For 10 crystals that contain antimony, the band gap and longitudinal speed of sound were calculated with r2SCAN, using VASP 6.6.1, and are given below.

\begin{tabular}{lrrr}
\hline
crystal & structure & band gap (eV) & longitudinal speed of sound (km/s) \\
\hline
ScSbO3 & R3m & 3.89 & 5.3 \\
Al2GaSb3 & I-4m2 & 1.04 & 4.6 \\
Al4SbAs2P & P-42m & 0.95 & 6.0 \\
AlIn2Sb3 & C222\_1 & 0.66 & 4.0 \\
Ga4Sb3P & P-43m & 0.20 & 4.6 \\
Al2Ga2Sb2AsP & Pm & 0.15 & 5.1 \\
Sn2SbI & P-6m2 & 0.00 & 3.0 \\
GaIn3Sb4 & Amm2 & 0.00 & 3.7 \\
CdSnSb2 & I-42d & 0.00 & 3.5 \\
SnSb & rock salt & 0.00 & 3.8 \\
\hline
\end{tabular}

Where the longitudinal speed of sound was higher, the band gap was usually larger too. Al2Ga2Sb2AsP and AlIn2Sb3 went against this. With a longitudinal speed of sound of 5.1 km/s, Al2Ga2Sb2AsP exceeded AlIn2Sb3, at 4.0 km/s, yet the band gap of Al2Ga2Sb2AsP was 0.15 eV and thus smaller than the 0.66 eV of AlIn2Sb3.